My calculations with r2SCAN in VASP gave the band gaps of the 7 crystals that contain sulfur shown in the table. All structures were taken from an earlier relaxation with PBEsol. The mean atomic mass in the table is not a result of my calculations. It follows directly from the formula of each crystal.

```
crystal,structure,band gap (eV),mean atomic mass (u)
Ti2S3O,Amm2,0.000,35
Na2Ag2TeS,P4mm,0.661,70
Sn4Se3S5,Cm,0.864,73
ZnPb2SeS2,P3m1,0.194,104
Cd3Te2S,P3m1,0.633,104
Sb4Te3Se2S,C2/m,0.000,106
Bi4Te3S3,Cm,0.666,131
```

Although the band gap of Na2Ag2TeS (0.661 eV) hardly differs from that of Bi4Te3S3 (0.666 eV), the mean atomic mass is 70 u in one case and 131 u in the other. Comparing the band gap with the mean atomic mass, I did not see a consistent pattern in these crystals.